### Effective electron mass, volume per atom, formation energy and band gap of crystals of space group P-3m1 that contain bromine

Calculated values only: effective electron mass, volume per atom, formation energy and band gap of 6 crystals of space group P-3m1 that contain bromine, obtained with VASP at the r2SCAN level.

| crystal | electron mass (mₑ) | volume per atom (Å³) | formation energy (eV/atom) | band gap (eV) |
|---|---|---|---|---|
| CsKBr2 | 0.396 | 42.01 | -2.0618 | 4.86 |
| KNaBr2 | 0.362 | 30.90 | -1.9549 | 4.90 |
| KTlBr2 | 0.409 | 36.75 | -1.5503 | 3.71 |
| KInBr2 | 0.408 | 36.46 | -1.4178 | 3.10 |
| KAgBr2 | 0.319 | 29.33 | -1.2661 | 2.83 |
| Sc3C2Br | 0.501 | 15.88 | -1.1366 | 0.86 |

- The formation energy mostly runs against the volume per atom here, with some exceptions.
- Compare KTlBr2 with KNaBr2. The volume per atom of KTlBr2 is 36.75 Å³, that of KNaBr2 30.90 Å³, and yet the formation energy of KTlBr2 (-1.5503 eV/atom) is higher than that of KNaBr2 (-1.9549 eV/atom).
- Of all entries, CsKBr2 has the largest volume per atom (42.01 Å³) and Sc3C2Br the smallest (15.88 Å³).